The table below lists surface energy and mean nearest-neighbour distance for 17 films with (010) faces that contain oxygen. All values were calculated with PET-OMat-S in UPET 0.3.1.

```
crystal       crystal structure    film  surface energy (J/m²)  mean nearest-neighbour distance (Å)
ZrO2(010)                P2_1/c  10.4 Å                  2.183                               2.0490
SiGeN2O(010)                 Cm   4.5 Å                  1.960                               1.6921
ZnCdO2(010)              Pmn2_1   6.1 Å                  1.865                               1.9603
SiO2(010)                    Cc  13.2 Å                  1.754                               1.5939
MgCu2O3(010)               Pmmn  18.7 Å                  1.273                               1.9537
MgZnO2(010)                  Cm   4.9 Å                  1.159                               1.9198
YNbO4(010)                 C2/c  16.4 Å                  1.009                               1.9637
Mg2SnO4(010)               Pbam   9.8 Å                  0.907                               1.9914
ZrHfO4(010)                Cmmm   6.9 Å                  0.716                               2.0053
Ta2O5(010)                 Cmmm   6.6 Å                  0.652                               1.9389
ZrTiO4(010)              P2_1/m   7.2 Å                  0.606                               1.8947
Nb2O5(010)                 Pmmn  19.3 Å                  0.588                               1.8839
TiRuO4(010)                Cmmm  10.0 Å                  0.573                               1.9263
TaNbO5(010)                  Cm   3.8 Å                  0.523                               1.8704
TaVO5(010)               P2_1/m   3.7 Å                  0.468                               1.7853
CaV2O6(010)                C2/m   7.3 Å                  0.461                               1.7796
AgBiO2(010)                C2/m   3.5 Å                  0.184                               2.0588
```

In this set, the surface energy doesn't follow the mean nearest-neighbour distance in any clear direction. For mean nearest-neighbour distance, AgBiO2(010) is at the top with 2.0588 Å. SiO2(010) is at the bottom with 1.5939 Å.